## Calculated ionisation energy and electron affinity of single layers that contain sulfur

Listed below are the ionisation energy and electron affinity of 9 single layers that contain sulfur, as obtained from calculations at the PW91 level with Quantum ESPRESSO 7.5. The calculations were performed on structures that had been relaxed with r2SCAN beforehand.

```
crystal     ionisation energy (eV)  electron affinity (eV)
PbS                           4.51                     2.8
SnS                           4.81                     3.2
GeS                           5.15                     3.4
HfSeS                         5.88                     5.1
Hf2TeSeS2                     5.25                     5.1
Zr4TeSe3S4                    5.61                     5.3
ZrSeS                         5.95                     5.3
Zr2TeSeS2                     5.34                     5.3
HfTiSe2S2                     5.64                     5.4
```

The ionisation energy ranges from 4.51 eV for PbS to 5.95 eV for ZrSeS. In the majority of cases, the crystals of higher ionisation energy are also those of larger electron affinity. An exception is HfSeS. Its ionisation energy (5.88 eV) is higher than that of Zr2TeSeS2 (5.34 eV), yet its electron affinity, 5.1 eV, is smaller than the 5.3 eV of Zr2TeSeS2. The mean ionisation energy is 5.61 eV for the 6 entries that contain selenium and 4.82 eV for all other entries.